**Computed elastic constant C13, elastic constant C12, longitudinal speed of sound and Young's modulus for a set of crystals of three elements**

The table below lists the elastic constant C13, elastic constant C12, longitudinal speed of sound and Young's modulus of 10 crystals of three elements. All values were calculated with PET-OMat-S using UPET.

```
crystal   structure  C13 (GPa)  C12 (GPa)  longitudinal speed of sound (km/s)  Young's modulus (GPa)
Pt3Ru3W2      P-6m2        187      200.0                                 5.2                 356.45
CoNi2Pd       I-4m2        136      143.2                                 5.3                 208.69
Ti2TaRu3     P4/mmm        166      135.0                                 5.6                 236.36
Zr2TaSi2     P4/mbm         98       93.3                                 6.0                 237.42
Al7CuRu8     I4/mmm        155       88.9                                 6.3                 249.53
Ag2PdSn        P3m1         73       64.7                                 3.2                  42.48
SnPbTe2      P4/mmm          8       42.7                                 3.0                  49.39
Cd5TeSe4      I-4m2         36       23.8                                 3.4                  40.61
SrAsH           R3m         21       23.5                                 3.8                  47.44
Zn2TeS        P-4m2         39       20.0                                 4.2                  65.72
```

- If we compare the elastic constant C12 with the elastic constant C13, we see a general tendency for a higher elastic constant C12 to come with a higher elastic constant C13.
- The tendency is not without exceptions. Compare SnPbTe2 with Zn2TeS: the elastic constant C12 of SnPbTe2, 42.7 GPa, is higher than the 20.0 GPa of Zn2TeS, and yet the elastic constant C13 of SnPbTe2, 8 GPa, is lower than that of Zn2TeS, 39 GPa.
- If we take the 3 crystals that contain ruthenium, their mean elastic constant C12 is 141.3 GPa. For the remaining crystals it is 58.7 GPa.